We calculate the electron affinity, ionisation energy and band gap of 6 sheets that contain chlorine with r2SCAN+D3(BJ), using VASP, and collect the values in the table below. The crystal structures come from an earlier relaxation with PBE+D3(BJ).

| crystal | form | electron affinity (eV) | ionisation energy (eV) | band gap (eV) |
|---|---|---|---|---|
| MgCl2 | 3 layers | 1.827 | 8.5 | 6.655 |
| CdHgCl4 | 2 layers | 4.989 | 8.0 | 3.006 |
| ZnCdCl4 | single layer | 3.450 | 8.2 | 4.783 |
| CdCl2 | 3 layers | 4.089 | 8.4 | 4.271 |
| Mg2ZnCl6 | 2 layers | 2.749 | 8.4 | 5.610 |
| LiBiCl4 | 2 layers | 4.479 | 7.8 | 3.271 |

The band gap ranges from 3.006 eV for CdHgCl4 to 6.655 eV for MgCl2. The order of the crystals by band gap is the exact reverse of their order by electron affinity. Of the crystals in the table, 3 contain cadmium. Their mean band gap is 4.020 eV, that of the others 5.179 eV.